Calculated with r2SCAN+D4 in the unnamed code, the band gap, surface energy and ionisation energy of 15 films that contain oxygen are listed here.

```
crystal	crystal structure	film	band gap (eV)	surface energy (J/m²)	ionisation energy (eV)
Ba2Sr2P2O(100)	I4/mmm	9.6 Å	0.9	0.76	2.235
Sr3SiO(001)	Pnma	3.5 Å	0.3	0.76	2.501
Ba2Cu2O3(100)	C2/m	19.4 Å	2.1	0.62	3.462
LaBiTeO2(100)	I4mm	8.1 Å	1.8	0.89	4.018
MgZnO2(110)	P4/mmm	8.5 Å	1.9	1.10	4.592
Sr3Al2O6(101)	I4/mmm	11.0 Å	2.8	1.15	4.596
ZnCd3O4(010)	C2/m	4.9 Å	0.2	1.49	4.862
Mg3ZnO4(110)	P4/mmm	6.3 Å	2.9	1.15	4.888
KAg2AsO4(100)	I-42m	11.8 Å	1.0	0.51	5.466
MgO(11-20)	wurtzite	9.9 Å	3.8	1.63	5.861
In2O3(0001)	R-3c	9.7 Å	2.0	1.51	6.538
Al2Ga2SiO8(001)	C2/m	22.4 Å	2.4	1.94	6.834
ThSiO4(110)	I4_1/amd	10.1 Å	4.7	1.39	7.265
Ga2O3(11-20)	R-3	5.1 Å	2.9	1.54	7.531
SiO2(101)	P4_12_12	4.1 Å	6.5	0.69	8.714
```

- The highest ionisation energy is that of SiO2(101), at 8.714 eV, and the lowest is that of Ba2Sr2P2O(100), at 2.235 eV.
- Ionisation energy and band gap tend to rise together in this table.
- ZnCd3O4(010) and Ba2Cu2O3(100) go against this tendency. The ionisation energy of ZnCd3O4(010) is 4.862 eV and that of Ba2Cu2O3(100) is 3.462 eV, but the band gap of ZnCd3O4(010), 0.2 eV, is smaller than that of Ba2Cu2O3(100), 2.1 eV.
- KAg2AsO4(100) and Sr3Al2O6(101) are also an exception: KAg2AsO4(100) has the higher ionisation energy (5.466 eV against 4.596 eV), yet its band gap is smaller (1.0 eV against 2.8 eV).
- Averaged over the 3 crystals that contain strontium, the ionisation energy is 3.111 eV, against 5.836 eV for the rest.